## Fermi velocity, density of states near the Fermi level and lattice parameter a of crystals with the hcp structure

This section reports the Fermi velocity, density of states near the Fermi level and lattice parameter a of 9 crystals with the hcp structure. The values were computed at the vdW-DF-cx level using SIESTA 5.4.2.

| crystal | mean Fermi velocity (×10⁵ m/s) | DOS within 0.2 eV of the Fermi level (states/eV per atom) | a (Å) |
|---|---|---|---|
| Zn | 14.72 | 0.16 | 2.64 |
| Ag | 13.37 | 0.28 | 2.89 |
| Au | 13.20 | 0.29 | 2.91 |
| Cd | 13.04 | 0.23 | 2.95 |
| Tl | 11.24 | 0.44 | 3.52 |
| Cu | 10.27 | 0.31 | 2.53 |
| Os | 7.98 | 0.60 | 2.74 |
| Ru | 6.49 | 0.81 | 2.70 |
| Ti | 2.75 | 1.10 | 2.91 |

The lattice parameter a ranges from 2.53 Å for Cu to 3.52 Å for Tl. There is no discernible relation between the density of states near the Fermi level and the lattice parameter a in these data.